### Formation energy and density of states near the Fermi level for a set of crystals of space group P-6m2

For 7 crystals of space group P-6m2, the following table gives the formation energy and density of states near the Fermi level as calculated with r2SCAN in VASP.

| crystal | formation energy (eV/atom) | DOS within 0.2 eV of the Fermi level (states/eV per atom) |
|---|---|---|
| VPt4Ge | -0.3166 | 0.786 |
| ScCu2IN2 | -0.2557 | 0.785 |
| Pt4GeSn | -0.2266 | 0.522 |
| Li6ZnCu | -0.0115 | 0.372 |
| Zr3WN4 | -1.4265 | 0.350 |
| Cu3Ag3Sn2 | 0.1076 | 0.253 |
| In2CdSnO6 | -1.5125 | 0.085 |

The formation energy ranges from -1.5125 eV/atom for In2CdSnO6 to 0.1076 eV/atom for Cu3Ag3Sn2. Comparing the density of states near the Fermi level with the formation energy, we see no consistent pattern in this table. Averaged over the 3 crystals that contain copper, the formation energy is -0.0532 eV/atom, compared with -0.8706 eV/atom for the rest.